# A worked example: birefringence and minimum direct gap in crystals of two elements

We calculated the birefringence and minimum direct gap of 9 crystals of two elements with PBE+D3(BJ), running the calculations in Quantum ESPRESSO 7.5. The table gathers the results. The structures used here were relaxed beforehand with PBE, another method.

| crystal | structure | birefringence, extraordinary less ordinary index | minimum direct gap (eV) |
|---|---|---|---|
| Mg3P2 | Pn-3m | 0.00 | 1.227 |
| MgTe | wurtzite | 0.02 | 2.372 |
| AlN | P6_3/mmc | 0.11 | 3.278 |
| CsI | CsCl type | 0.00 | 3.770 |
| SiC | wurtzite | 0.07 | 3.952 |
| AlN | zinc blende | 0.00 | 4.006 |
| AlN | wurtzite | 0.05 | 4.065 |
| SiC | zinc blende | 0.00 | 4.532 |
| AlN | NiAs type | 0.04 | 4.847 |

It is worth checking whether birefringence and minimum direct gap are related. In this table they show no clear connection.